We calculate minimum direct gaps for 8 crystals of space group P-3m1 with PBE0, running PySCF 2.15.1, and list the results below. The structures come from an earlier relaxation with PBE, a different method from the one used here. The mean atomic mass follows from the formula of each crystal and is no output of the calculations.

```
crystal     mean atomic mass (u)  minimum direct gap (eV)
AlGaCu2O4                  35.97                     4.60
ScGaCu2O4                  38.22                     3.90
K3BrCl2                    44.68                     6.76
GaInCu2O4                  46.95                     3.26
Ge2PbS3                    74.77                     1.02
CaCd2As2                   82.95                     1.45
BaCd2P2                    84.82                     1.91
GeSn2Te2Se                107.37                     0.90
```

We see a general tendency for a higher mean atomic mass to go with a smaller minimum direct gap. Compare BaCd2P2 with Ge2PbS3: the mean atomic mass of BaCd2P2 is higher (84.82 u against 74.77 u), and still its minimum direct gap is larger, at 1.91 eV against 1.02 eV. The minimum direct gap is largest for K3BrCl2 (6.76 eV) and smallest for GeSn2Te2Se (0.90 eV).